Computed outward shift of the neighbours, gap between filled and empty levels and maximum shift of a host atom of point defects in crystals that contain oxygen

The table below lists outward shift of the neighbours, gap between filled and empty levels and maximum shift of a host atom for 12 point defects in crystals that contain oxygen. These are calculated values, obtained with PBE using VASP.

```
crystal,crystal structure,defect,mean outward shift of neighbours (Å),gap between filled and empty levels (eV),max. shift of a host atom (Å)
LaScTa2O8,Cm,"O vacancy (site 6 of 8), cell of 23 atoms",-0.01,0.7,0.241
MnO,R-3m,"Mn vacancy, cell of 27 atoms",0.26,0.0,0.276
LiHO,–,"Li vacancy, sheet, cell of 23 atoms",-0.05,0.5,1.332
LiNbO3,R3c,"Li vacancy, cell of 39 atoms",0.11,0.0,0.151
Sr2CaO3,P-3m1,"Ca vacancy, −2.4% biaxial strain in the (0001) plane, cell of 23 atoms",0.19,0.0,0.193
MgZnO2,P3m1,"O vacancy (next to 1 Mg and 3 Zn), cell of 31 atoms",-0.09,1.5,0.147
ZrTi2Pb3O9,Pmm2,"Pb vacancy (site 2 of 2), cell of 29 atoms",0.17,1.0,0.599
MgZnRh4O8,F-43m,"O vacancy (next to 3 Rh and 1 Zn), cell of 27 atoms",-0.18,0.7,0.406
Ba2ZnHgO4,P4/mmm,"Hg vacancy, +2% biaxial strain in the (001) plane, cell of 31 atoms",0.45,0.0,0.452
Zn2Ga3InO8,R-3m,"O vacancy (next to 3 Ga and 1 Zn), cell of 27 atoms",-0.02,0.3,0.120
Li6MoGeO8,P2,"Mo-on-Li antisite (site 5 of 6), cell of 32 atoms",-0.06,0.3,0.265
Al2SnPbO6,R3,"Sn vacancy, cell of 39 atoms",0.21,0.2,0.385
```

Looking at the maximum shift of a host atom, the range runs from 0.120 Å for the O vacancy in Zn2Ga3InO8 up to 1.332 Å for the Li vacancy in LiHO. I could not see any consistent connection between the outward shifts of the neighbours and the maximum shifts of a host atom in this set.